This table holds the volume per atom and band gap for 11 crystals of three elements. None of it is measured: the numbers were computed with r2SCAN+rVV10, using VASP. Unlike the other columns, the mean atomic mass is simply worked out from the formula.

```
crystal    structure  volume per atom (Å³)  mean atomic mass (u)  band gap (eV)
CdHg4Se5       I-4m2                  29.1                   131            0.0
EuRu4Sb12       Im-3                  23.8                   119            0.0
TaNbN2            Cm                  10.9                    75            0.0
GaPbTe          R-3m                  31.9                   135            0.0
In2BiSb3       P-6m2                  28.3                   134            0.0
TiBrO           Pmmn                  17.9                    48            0.0
ZrSnS4          P2/m                  23.1                    56            0.3
GaInTe2        P-3m1                  33.2                   110            0.5
K4PbO4           P-1                  20.6                    48            2.1
HfSnO4        Pmn2_1                  12.2                    60            3.1
Zr3TiO8        I-42m                  11.0                    37            3.8
```

Of all the entries, GaInTe2 has the largest volume per atom, at 33.2 Å³, and TaNbN2 has the smallest, at 10.9 Å³. Crystals with a higher mean atomic mass tend to have a larger volume per atom as well, though this is a tendency and not a strict rule. An exception to watch for is TaNbN2. Its mean atomic mass of 75 u is above the 48 u of K4PbO4, and still its volume per atom (10.9 Å³) is smaller than that of K4PbO4 (20.6 Å³). The mean volume per atom is 15.4 Å³ among the 4 crystals that contain oxygen and 25.8 Å³ among the rest.